We ran PBEsol calculations in VASP 6.6.1 for 19 crystals that contain lead. The table gives the resulting Debye temperature, effective electron mass and shear modulus for each of them.

| crystal | structure | elastic Debye temperature (K) | electron mass (mₑ) | shear modulus (GPa) |
|---|---|---|---|---|
| Cd3PbF8 | Pm-3m | 274.32 | 2.0 | 27 |
| Nb4Co4SnPb3 | P-43m | 331.33 | 1.3 | 71 |
| Sn3PbF8 | Pm-3m | 256.41 | 0.7 | 23 |
| Ti4Pt4SnPb3 | P-43m | 252.44 | 0.7 | 50 |
| SrPbF4 | R-3m | 281.66 | 0.6 | 29 |
| Pb2SeSO6 | Pm | 231.50 | 0.6 | 20 |
| NbAlPb2O6 | Fm-3m | 479.58 | 0.6 | 96 |
| Si7PbC8 | F-43m | 844.98 | 0.5 | 154 |
| Si4PbC5 | I-4 | 766.48 | 0.3 | 152 |
| MgPbS2 | Pmmn | 285.71 | 0.3 | 33 |
| Si2GePbO8 | C2/m | 668.69 | 0.3 | 123 |
| SnPbO3 | cubic perovskite | 426.76 | 0.2 | 86 |
| CdPb2Se3 | P-3m1 | 193.24 | 0.2 | 24 |
| NbRhPb | half-Heusler | 274.16 | 0.2 | 55 |
| CsPbBr3 | cubic perovskite | 131.32 | 0.2 | 9 |
| Ba3PbSe4 | Pm-3m | 201.87 | 0.2 | 22 |
| SrPb3S4 | Pm-3m | 242.44 | 0.1 | 31 |
| CdPb3Se4 | R-3m | 191.90 | 0.1 | 24 |
| MgPbP2 | I-42d | 244.04 | 0.1 | 22 |

Of all crystals here, CsPbBr3 comes out with the lowest shear modulus, 9 GPa. At the other end is Si7PbC8, with 154 GPa. On the whole, a higher shear modulus tends to come with a higher Debye temperature. Ti4Pt4SnPb3 and Cd3PbF8 go against this tendency. With a shear modulus of 50 GPa, Ti4Pt4SnPb3 is above Cd3PbF8 (27 GPa), while the Debye temperature of Ti4Pt4SnPb3, 252.44 K, is lower than that of Cd3PbF8, 274.32 K. The tendency also breaks down for CdPb2Se3 and MgPbP2. Although CdPb2Se3 has a higher shear modulus than MgPbP2, 24 GPa versus 22 GPa, its Debye temperature of 193.24 K is lower than the 244.04 K of MgPbP2. If you take only the 3 crystals that contain silicon, the mean shear modulus is 143 GPa, compared with 39 GPa for the rest.